Listed below are the volume per atom, Debye temperature, longitudinal speed of sound and shear modulus of 8 crystals that contain lead. The values were calculated with LAMMPS 22 Jul 2025 at the EAM level.

| crystal | volume per atom (Å³) | elastic Debye temperature (K) | longitudinal speed of sound (km/s) | shear modulus (GPa) |
|---|---|---|---|---|
| Cu3Pb (R-3m) | 15.15 | 217.2 | 4.42 | 28 |
| Al3Pb (Cu3Au type) | 21.54 | 139.5 | 3.43 | 7 |
| Al2Pb (CdI2 type) | 22.72 | 155.6 | 3.39 | 11 |
| Cu2Pb (I4/mmm) | 17.85 | 189.3 | 3.32 | 22 |
| Ag3Pb (Cu3Au type) | 20.31 | 156.2 | 3.05 | 17 |
| Au3Pb (Cu3Au type) | 20.07 | 129.7 | 2.83 | 18 |
| AlPb3 (Cu3Au type) | 27.37 | 131.4 | 2.71 | 14 |
| AgPb (P4/nmm) | 23.59 | 134.6 | 2.66 | 15 |

A broad positive correlation between longitudinal speed of sound and Debye temperature is observed, with a higher longitudinal speed of sound mostly going together with a higher Debye temperature. One counterexample is found in Al3Pb, whose longitudinal speed of sound is higher than that of Cu2Pb (3.43 km/s against 3.32 km/s) while its Debye temperature is lower (139.5 K against 189.3 K). Among the crystals listed, Cu3Pb exhibits the highest longitudinal speed of sound, at 4.42 km/s, while AgPb exhibits the lowest, at 2.66 km/s.